### Computed effective hole mass, Young's modulus and effective electron mass of selected crystals that contain magnesium

Table contents: effective hole mass, Young's modulus and effective electron mass of 11 crystals that contain magnesium, from HSE06 calculations performed with VASP.

```
crystal       structure  hole mass (mₑ)  Young's modulus (GPa)  electron mass (mₑ)
Mg2AlAgSe4        I-42m           1.510                     49               0.188
MgS            wurtzite           0.701                     56               0.266
MgZrAlIr          F-43m           0.561                    184               1.138
MgZnS2             P3m1           0.536                     68               0.222
MgSe        zinc blende           0.532                     47               0.204
MgZrInIr          F-43m           0.522                    155               0.917
MgZrTlIr          F-43m           0.472                    110               0.893
MgCdSe2           P-4m2           0.420                     46               0.166
CaMg2AsP           P3m1           0.323                    102               0.373
MgPbP2            I-42d           0.245                     69               0.113
MgGeSbAs     I2_12_12_1           0.167                     65               0.092
```

- The Young's modulus of MgZrAlIr, 184 GPa, is the maximum of the set. The minimum, 46 GPa, belongs to MgCdSe2.
- The data show a general trend of effective electron mass rising with Young's modulus.
- MgPbP2 deviates from this trend: its Young's modulus (69 GPa) exceeds that of MgS (56 GPa), yet its effective electron mass (0.113 mₑ) is smaller than that of MgS (0.266 mₑ).
- Crystals that contain zirconium (3 in total) show a mean Young's modulus of 150 GPa, compared with 63 GPa for the others.